# Calculated electron affinity, band gap and ionisation energy of films with (11-20) faces

The table lists the electron affinity, band gap and ionisation energy of 7 films with (11-20) faces, calculated with r2SCAN+D4 in the unnamed code. A separate method, PBE, was used to relax the structures first.

```
crystal          crystal structure    film  electron affinity (eV)  band gap (eV)  ionisation energy (eV)
InCuO2(11-20)             P6_3/mmc   8.4 Å                     4.2            0.4                   4.632
Mg3ZnO4(11-20)                R-3m   6.0 Å                     3.1            1.9                   5.020
Al2PN(11-20)                  P3m1  12.2 Å                     4.0            1.2                   5.152
GaInAs2(11-20)                P3m1   8.4 Å                     3.9            1.4                   5.360
Ga5As2P3(11-20)                R3m   5.9 Å                     4.8            0.7                   5.483
MgHgTeSe(11-20)                R3m   9.0 Å                     4.0            1.8                   5.756
CdHgTeS(11-20)                P3m1   8.9 Å                     4.4            1.3                   5.782
```

The largest electron affinity belongs to Ga5As2P3(11-20), at 4.8 eV, and the smallest electron affinity to Mg3ZnO4(11-20), at 3.1 eV. Crystals with a larger band gap mostly have a smaller electron affinity. Ga5As2P3(11-20) and InCuO2(11-20) go against it. Although the band gap of Ga5As2P3(11-20) (0.7 eV) is larger than that of InCuO2(11-20) (0.4 eV), its electron affinity (4.8 eV) is larger than the 4.2 eV of InCuO2(11-20).